Table 1 lists the surface energy, work function and density of states near the Fermi level of 9 films that contain molybdenum. I calculated all values with PBE in GPAW 26.7.0.

```
crystal          crystal structure    film  surface energy (J/m²)  work function (eV)  DOS within 0.2 eV of the Fermi level (states/eV per atom)
VPt4Mo(100)                   C2/m  16.8 Å                  2.276                5.33                                                      0.953
WMoSi2Ge2(010)                  Cm   9.8 Å                  2.242                4.75                                                      0.587
W2MoSi4Ge2(110)               Imm2   9.3 Å                  2.253                4.61                                                      0.494
MoP(11-20)                 WC type  11.4 Å                  2.352                4.59                                                      0.719
Nb2WMo(010)                   Cmm2   4.6 Å                  2.586                4.45                                                      1.257
Ga5Mo2(100)                 P4/mbm   9.1 Å                  1.391                4.41                                                      0.529
CoMoSi(001)                   Pnma  10.4 Å                  2.851                4.41                                                      0.943
NbMoN2(11-20)             P6_3/mmc   4.4 Å                  2.584                3.81                                                      0.832
NbMo(100)                     Cmmm   6.5 Å                  3.151                3.73                                                      1.934
```

The surface energy ranges from 1.391 J/m² for Ga5Mo2(100) to 3.151 J/m² for NbMo(100). As a rule, though not without exception, a crystal with a higher surface energy also has a higher density of states near the Fermi level here. An exception is NbMoN2(11-20): its surface energy of 2.584 J/m² is higher than that of VPt4Mo(100) (2.276 J/m²), but its density of states near the Fermi level is lower, 0.832 states/eV per atom compared with 0.953 states/eV per atom. Averaged over the 3 crystals that contain niobium, the surface energy is 2.774 J/m². For the other crystals the mean is 2.228 J/m².